Survey of bulk modulus, shear modulus and mean nearest-neighbour distance in crystals that contain iodine

Calculations with PET-OMAD-S in UPET gave the bulk modulus, shear modulus and mean nearest-neighbour distance of the 10 crystals that contain iodine shown below.

\begin{tabular}{lrrrr}
\hline
crystal & structure & bulk modulus (GPa) & shear modulus (GPa) & mean nearest-neighbour distance (Å) \\
\hline
Cu4I3Br & P-43m & 49.2 & 15 & 2.5007 \\
Tl2Pt4P3I3 & P3m1 & 43.8 & 20 & 2.5415 \\
SrLi4Se2I2 & P4/mmm & 24.4 & 12 & 2.6786 \\
NaLiAg6I8 & F-43m & 24.3 & 4 & 2.8125 \\
Mg2AsI & R3m & 23.6 & 9 & 2.6088 \\
Na4H3I & Pm-3m & 17.3 & 12 & 2.8177 \\
K3I2Br & P4/mmm & 15.1 & 6 & 3.5645 \\
LiI & zinc blende & 14.6 & 2 & 2.7396 \\
Rb4ICl3 & Pm-3m & 14.0 & 7 & 3.3974 \\
NaCaI3 & Pnma & 8.5 & 5 & 3.0647 \\
\hline
\end{tabular}

The largest mean nearest-neighbour distance in the table belongs to K3I2Br (3.5645 Å), the smallest to Cu4I3Br (2.5007 Å). Where the bulk modulus is higher, the mean nearest-neighbour distance is mostly smaller. The trend does not hold for Na4H3I against LiI. Although Na4H3I has a higher bulk modulus, 17.3 GPa compared with 14.6 GPa, its mean nearest-neighbour distance of 2.8177 Å is larger than the 2.7396 Å of LiI.